This table brings together the c-axis product of resistivity and mean free path and density of states near the Fermi level of 13 crystals of two elements. The numbers come from calculations with PBEsol in VASP.

```
crystal	structure	c-axis product of resistivity and mean free path (×10⁻¹⁶ Ω m²)	DOS within 0.2 eV of the Fermi level (states/eV per atom)
PtRh	P4/nmm	5.5	1.6
HfH2	I4/mmm	17.8	0.2
RbBi	P4/mmm	72.1	0.4
YAu2	I4/mmm	13.8	0.4
Ti2Mo	P-3m1	5.0	1.3
RbSe2	I4/mmm	10.7	1.0
Ni2Ge3	P-3m1	8.4	0.5
Co3Rh	P-6m2	7.3	1.1
LiHf2	I4/mmm	17.3	0.6
IrMo3	P-6m2	8.6	0.9
In3Ag	P-6m2	9.0	0.4
AlTc2	I4/mmm	13.0	0.5
Ta2Ag	CdI2 type	4.8	0.7
```

RbBi stands out with the largest c-axis product of resistivity and mean free path in the table (72.1 ×10⁻¹⁶ Ω m²), and Ta2Ag has the smallest c-axis product of resistivity and mean free path (4.8 ×10⁻¹⁶ Ω m²). The c-axis product of resistivity and mean free path and the density of states near the Fermi level pull in opposite directions. A larger c-axis product of resistivity and mean free path usually means a lower density of states near the Fermi level. Not every crystal fits, though. LiHf2 has a c-axis product of resistivity and mean free path of 17.3 ×10⁻¹⁶ Ω m² against 9.0 ×10⁻¹⁶ Ω m² for In3Ag, but its density of states near the Fermi level, at 0.6 states/eV per atom, is higher than the 0.4 states/eV per atom of In3Ag.